Calculated minimum optical phonon frequency, elastic constant C11, volume per atom and elastic constant C33 of crystals that contain palladium

The table below lists the minimum optical phonon frequency, elastic constant C11, volume per atom and elastic constant C33 I have calculated so far for 13 crystals that contain palladium, using PET-OMat-S in UPET 0.3.1.

| crystal | structure | min. optical phonon at Γ (cm⁻¹) | C11 (GPa) | volume per atom (Å³) | C33 (GPa) |
|---|---|---|---|---|---|
| NiPd2RuGe2 | P-4m2 | 68.74 | 177.91 | 14.7 | 269.5 |
| PdWSi | I4mm | 95.95 | 175.88 | 14.5 | 265.8 |
| MnFe2Ni7Pd2 | P4mm | 101.72 | 236.91 | 12.0 | 228.1 |
| In2Pd9Sn | P-3m1 | 58.54 | 211.92 | 16.5 | 225.5 |
| CoNiPd2Ge2 | P-6m2 | −44.47 | 274.18 | 13.5 | 209.4 |
| CoPdRu2Si8 | R3m | 58.91 | 193.38 | 14.8 | 209.4 |
| Pd3P | I-4 | 45.33 | 147.37 | 14.6 | 201.7 |
| V2NiPdSi2 | R3m | 53.31 | 176.74 | 15.1 | 190.4 |
| La2Al3Ga3Pd4 | P6/mmm | 53.10 | 156.97 | 18.8 | 180.5 |
| AuPd2Sn | P4/mmm | 73.96 | 162.48 | 17.3 | 157.8 |
| Au5Pd3Sn8 | P-3m1 | 22.68 | 88.15 | 22.6 | 124.7 |
| AgAuPdSn | P3m1 | 78.02 | 63.07 | 21.5 | 120.8 |
| Ni5Pd3Si2Ge2 | P3m1 | 49.27 | 246.60 | 13.1 | 100.9 |

CoNiPd2Ge2 comes out with the highest elastic constant C11 in the table, 274.18 GPa, while the lowest elastic constant C11, 63.07 GPa, belongs to AgAuPdSn. Broadly, a crystal with a larger volume per atom has a lower elastic constant C11 in these results. I note an exception in In2Pd9Sn compared with PdWSi: its volume per atom is larger (16.5 Å³ versus 14.5 Å³), while its elastic constant C11 is higher (211.92 GPa versus 175.88 GPa). I have written imaginary phonon frequencies as negative numbers in this table, so any negative value marks a structure that is not stable in this form.